Data set of formation energy, mean nearest-neighbour distance and density of states near the Fermi level for crystals of two elements

For 8 crystals of two elements, the table reports the formation energy, mean nearest-neighbour distance and density of states near the Fermi level. These are calculated values: VASP was used with PBEsol throughout. The column with the mean atomic mass is derived from the formula of each crystal rather than calculated.

```
crystal  structure  mean atomic mass (u)  formation energy (eV/atom)  mean nearest-neighbour distance (Å)  DOS within 0.2 eV of the Fermi level (states/eV per atom)
MoB       I4_1/amd                 53.38                     −0.5657                               2.0837                                                      0.333
Nb2Cu3      I4/mmm                 75.29                      0.1629                               2.5980                                                      0.667
Ga2Ru       P4/mmm                 80.17                     −0.3057                               2.5282                                                      0.358
Ta3Al5        Pmmm                 84.72                     −0.2206                               2.7515                                                      0.497
AgRu          R-3m                104.47                      0.5571                               2.7094                                                      1.289
CePt          R-3m                167.60                     −0.3930                               2.9000                                                      1.503
ZrHf9        P-6m2                169.76                      0.0002                               3.0882                                                      0.751
Pt7Rh       P4/mmm                183.56                      0.0298                               2.6908                                                      1.069
```

CePt has the highest density of states near the Fermi level in this set, 1.503 states/eV per atom, while MoB has the lowest, 0.333 states/eV per atom. Crystals with a higher mean atomic mass mostly have a higher density of states near the Fermi level as well, though not in every case. Not every pair follows the trend. ZrHf9, whose mean atomic mass is higher than that of AgRu (169.76 u versus 104.47 u), has a density of states near the Fermi level of 0.751 states/eV per atom, which is lower than the 1.289 states/eV per atom found for AgRu. A further exception is Pt7Rh compared with CePt: Pt7Rh has the higher mean atomic mass (183.56 u against 167.60 u), yet its density of states near the Fermi level of 1.069 states/eV per atom is lower than the 1.503 states/eV per atom found for CePt. CePt and ZrHf9 have nearly the same mean atomic mass (167.60 u and 169.76 u), but clearly different values of the density of states near the Fermi level: 1.503 states/eV per atom and 0.751 states/eV per atom.